Using SIESTA with PBE+D3+SOC, the density and volume per atom were calculated for 7 crystals of two elements, and the results are collected in the table below.

<table>
<tr><th>crystal</th><th>structure</th><th>density (g/cm³)</th><th>volume per atom (Å³)</th></tr>
<tr><td>CdI2</td><td>P6_3mc</td><td>5.6</td><td>36.281</td></tr>
<tr><td>CdBr2</td><td>P6_3mc</td><td>5.2</td><td>29.130</td></tr>
<tr><td>TeI2</td><td>rutile</td><td>4.6</td><td>45.861</td></tr>
<tr><td>AlAs</td><td>zinc blende</td><td>3.6</td><td>23.378</td></tr>
<tr><td>AlN</td><td>zinc blende</td><td>3.2</td><td>10.565</td></tr>
<tr><td>CsCl</td><td>rock salt</td><td>3.1</td><td>44.562</td></tr>
<tr><td>KCl</td><td>rock salt</td><td>1.9</td><td>32.655</td></tr>
</table>

- The volume per atom and the density do not seem to be related in any clear way for these crystals.
- The density of a crystal is its mean atomic mass divided by its volume per atom. With the mass in u and the volume in Å³, multiplying by 1.6605 gives the density in g/cm³.
- TeI2 has the largest volume per atom in the table (45.861 Å³), while the smallest volume per atom belongs to AlN (10.565 Å³).